### Table of lattice parameters a for crystals with the rock-salt structure that contain mercury

For 6 crystals with the rock-salt structure that contain mercury, we calculated the lattice parameters a with PBE in VASP, and the results are gathered in the table below. We should keep in mind that the mean atomic mass comes from the formula alone, not from the calculations.

```
crystal  a (Å)  mean atomic mass (u)
HgS      5.577                   116
VHg      5.583                   126
YHg      6.153                   145
InHg     6.158                   158
HgTe     6.149                   164
HgOs     5.433                   195
```

Knowing the lattice parameter a of a crystal here tells us little about its mean atomic mass.